The table below lists the outward shift of the neighbours and gap between filled and empty levels of 8 point defects in crystals that contain oxygen, calculated with PBEsol in VASP 6.6.1.

```
crystal	crystal structure	defect	mean outward shift of neighbours (Å)	gap between filled and empty levels (eV)
Zr2HfTiO8	I-4	Hf-on-Zr antisite (8-fold site), cell of 24 atoms	0.0	3.369
ZrHf3O8	I-42m	Hf vacancy (site 1 of 2), cell of 23 atoms	0.3	0.000
Mg3ZnO4	C2/m	Zn-on-Mg antisite (site 1 of 2), cell of 32 atoms	0.0	2.916
Cu7AgO4	C2/m	Ag-on-Cu antisite (site 4 of 4), cell of 36 atoms	0.2	0.491
Ba2ZrHfO6	Fm-3m	Zr-on-Hf antisite, cell of 40 atoms	0.0	3.235
HfO2	P4_2/mnm	O vacancy, cell of 23 atoms	0.0	1.004
BaSr2Ti3O9	P-3m1	Ti vacancy (site 1 of 2), cell of 29 atoms	0.1	0.000
GaCuO2	P6_3/mmc	O vacancy, cell of 31 atoms	-0.1	1.281
```

Crystals with a larger outward shift of the neighbours tend to have a smaller gap between filled and empty levels, though not without exceptions. Compare the Hf-on-Zr antisite in Zr2HfTiO8 and the O vacancy in GaCuO2. The outward shift of the neighbours of the Hf-on-Zr antisite in Zr2HfTiO8 (0.0 Å) is larger than that of the O vacancy in GaCuO2 (−0.1 Å), but the gap between filled and empty levels of the Hf-on-Zr antisite in Zr2HfTiO8 (3.369 eV) is larger than that of the O vacancy in GaCuO2 (1.281 eV).